# Calculated minimum direct gap, density and effective hole mass for crystals of space group Cmmm that contain oxygen

For 7 crystals of space group Cmmm that contain oxygen, minimum direct gap, density and effective hole mass were computed at the PBEsol level with CP2K, as listed below.

```
crystal	minimum direct gap (eV)	density (g/cm³)	hole mass (mₑ)
NbInO4	1.91	6.00	1.9
Ca2I2O	2.08	4.27	0.5
ZrTi2Pb3O9	2.07	8.15	0.4
NbAsO4	0.72	5.30	1.7
ScTaO4	2.62	6.85	2.0
YNbO4	2.36	5.17	2.2
HfSiGe2O8	1.97	6.71	1.7
```

Sorting by density gives no recognizable pattern in effective hole mass. Of all entries, ZrTi2Pb3O9 reaches the highest density (8.15 g/cm³), while Ca2I2O has the lowest (4.27 g/cm³).